**Notes on crystals that contain phosphorus: volume per atom, Young's modulus and longitudinal speed of sound**

Below you find the volume per atom, Young's modulus and longitudinal speed of sound for 10 crystals that contain phosphorus. The numbers are calculated values. We used PET-OMAD-S in UPET 0.3.1. The column for mean atomic mass needs no calculation. The formula gives it directly.

```
crystal           mean atomic mass (u)  volume per atom (Å³)  Young's modulus (GPa)  longitudinal speed of sound (km/s)
Cu3PS4 (Pm)                      43.73                 17.05                  68.35                               5.189
Mg2GeSnP4 (I-4)                  45.48                 23.36                  70.13                               5.506
Al3AsPN (Imm2)                   33.47                 17.08                 123.48                               7.096
CuGePS (R3m)                     49.80                 18.44                  96.03                               5.456
AlB2PN2 (P3m1)                   17.93                  9.39                 306.21                              10.812
Ga2AsP (Pmn2_1)                  61.34                 21.34                 101.79                               5.093
La3ScP4 (Pm-3m)                  73.20                 25.14                  65.00                               4.454
K4Mg4Sb3P (I4mm)                 54.16                 29.61                  36.56                               3.734
Ga3InBi3P (R3m)                 122.74                 29.80                  46.89                               3.162
Al2GaSb2P (Cm)                   66.36                 25.65                  79.78                               4.834
```

In most cases a higher longitudinal speed of sound goes with a higher Young's modulus. Compare Mg2GeSnP4 with Ga2AsP. The longitudinal speed of sound is 5.506 km/s for Mg2GeSnP4 and 5.093 km/s for Ga2AsP. By the tendency, you would expect the opposite of what we find: the Young's modulus of Mg2GeSnP4 is lower, 70.13 GPa against 101.79 GPa. The highest Young's modulus belongs to AlB2PN2 (306.21 GPa). The lowest Young's modulus belongs to K4Mg4Sb3P (36.56 GPa). The 3 crystals that contain aluminium have a mean Young's modulus of 169.82 GPa. For the others the mean is 69.25 GPa.